## Calculated electron affinity, ionisation energy and band gap of films with (11-20) faces that contain silicon

Below are the calculated electron affinity, ionisation energy and band gap of 7 films with (11-20) faces that contain silicon. All values come from r2SCAN calculations in the unnamed plane-wave code.

```
crystal	crystal structure	film	electron affinity (eV)	ionisation energy (eV)	band gap (eV)
Si(11-20)	P6_3/mmc	3.8 Å, H-capped	2.4	5.8	3.4
SiGe(11-20)	wurtzite	5.9 Å, H-capped	2.8	5.2	2.5
Si2Ge3Sn(11-20)	P3m1	6.1 Å, H-capped	3.1	4.8	1.7
Si2GeSn(11-20)	R3m	6.1 Å, H-capped	3.2	4.9	1.6
Si3Ge(11-20)	R3m	7.8 Å, H-capped	3.4	4.8	1.4
Si3Ge2SnC2(11-20)	P3m1	3.6 Å	4.0	5.1	1.2
Si3Sn(11-20)	R3m	12.2 Å, H-capped	3.6	4.6	1.1
```

The band gap ranges from 1.1 eV for Si3Sn(11-20) to 3.4 eV for Si(11-20). As a tendency, the band gap is smaller for the crystals with a larger electron affinity. Si3Ge2SnC2(11-20) and Si3Sn(11-20) run against this tendency. The electron affinity is 4.0 eV for Si3Ge2SnC2(11-20) and 3.6 eV for Si3Sn(11-20), but the band gap of Si3Ge2SnC2(11-20), 1.2 eV, is larger than that of Si3Sn(11-20), 1.1 eV. Crystals that contain tin, 4 in this table, reach a mean band gap of 1.4 eV. The remaining crystals have a mean of 2.4 eV.